**Crystals of three elements compared by effective hole mass, effective electron mass and minimum direct gap**

For 11 crystals of three elements, we calculated effective hole mass, effective electron mass and minimum direct gap with r2SCAN+rVV10, using VASP. The results are given in the following table. The crystal structures used here had been relaxed beforehand with PBEsol. Note on the table: the mean atomic mass follows from the formula and is not an output of the calculations.

\begin{tabular}{lrrrrr}
\hline
crystal & structure & hole mass (mₑ) & electron mass (mₑ) & minimum direct gap (eV) & mean atomic mass (u) \\
\hline
Cd4HgTe5 & R3m & 0.1 & 0.1 & 0.6 & 129 \\
Ag2GeS3 & Cc & 0.4 & 0.1 & 0.7 & 64 \\
KInTe2 & I4/mcm & 0.6 & 0.3 & 1.5 & 102 \\
InBN2 & Pmn2\_1 & 0.6 & 0.3 & 1.4 & 38 \\
YAlN2 & R-3m & 0.5 & 0.3 & 2.6 & 36 \\
SnTeO4 & Cmmm & 0.6 & 0.4 & 2.1 & 52 \\
LaAlO3 & Imma & 1.6 & 0.6 & 4.4 & 43 \\
ScBN2 & Pmn2\_1 & 0.5 & 0.7 & 1.1 & 21 \\
Ti3GeO8 & Immm & 1.9 & 0.9 & 1.9 & 29 \\
ZrSiO4 & P2\_12\_12 & 1.5 & 1.0 & 3.8 & 31 \\
TiSi3O8 & Immm & 1.4 & 1.6 & 2.2 & 22 \\
\hline
\end{tabular}

The minimum direct gap and the effective hole mass tend to rise together: a larger minimum direct gap usually comes with a larger effective hole mass. An exception is found in YAlN2 and Ti3GeO8. The minimum direct gap is 2.6 eV for YAlN2 and 1.9 eV for Ti3GeO8, so YAlN2 has the larger minimum direct gap, while its effective hole mass, 0.5 mₑ, is smaller than that of Ti3GeO8, 1.9 mₑ. At the upper end of the minimum direct gap column stands LaAlO3 with 4.4 eV. At the lower end stands Cd4HgTe5 with 0.6 eV.